Mean nearest-neighbour distance and ionisation energy, films that contain tellurium

Below are mean nearest-neighbour distance and ionisation energy of 13 films that contain tellurium. All values were calculated with PBEsol in GPAW 26.7.0.

| crystal | crystal structure | film | mean nearest-neighbour distance (Å) | ionisation energy (eV) |
|---|---|---|---|---|
| GeTe(10-10) | – | 7 Å, Te at the surface | 2.78 | 4.265 |
| Pb5TeSe4(100) | C2/m | 18.9 Å | 2.94 | 4.476 |
| PbTe(010) | NiAs type | 11.6 Å | 3.14 | 4.576 |
| Ge2SnTe2Se(11-20) | P3m1 | 8.4 Å | 2.72 | 4.616 |
| MgTe2(110) | Pa-3 | 12.4 Å | 2.80 | 4.748 |
| Hg6Te5Se(010) | Cm | 20.5 Å | 2.74 | 4.860 |
| HgTe(10-10) | wurtzite | 4.0 Å | 2.75 | 5.039 |
| HfTiTeO3(001) | – | 7 Å, Te at the surface | 2.08 | 5.151 |
| Cd3Te2Se(010) | Imm2 | 20.2 Å | 2.68 | 5.304 |
| Te11Se(001) | C2 | 5.9 Å | 2.92 | 5.335 |
| CdHgTeS(11-20) | – | 8 Å, Te at the surface | 2.57 | 5.434 |
| Zn3TeSeS(11-20) | P3m1 | 8.1 Å | 2.37 | 5.521 |
| ZnHgTeSe(11-20) | P3m1 | 6.5 Å | 2.50 | 5.527 |

Of all entries, ZnHgTeSe(11-20) has the highest ionisation energy, 5.527 eV, and GeTe(10-10) the lowest ionisation energy, 4.265 eV. Crystals with a larger mean nearest-neighbour distance mostly have a lower ionisation energy, with some exceptions. Te11Se(001) and Ge2SnTe2Se(11-20) go against this: Te11Se(001) has the larger mean nearest-neighbour distance (2.92 Å against 2.72 Å) but the higher ionisation energy (5.335 eV against 4.616 eV).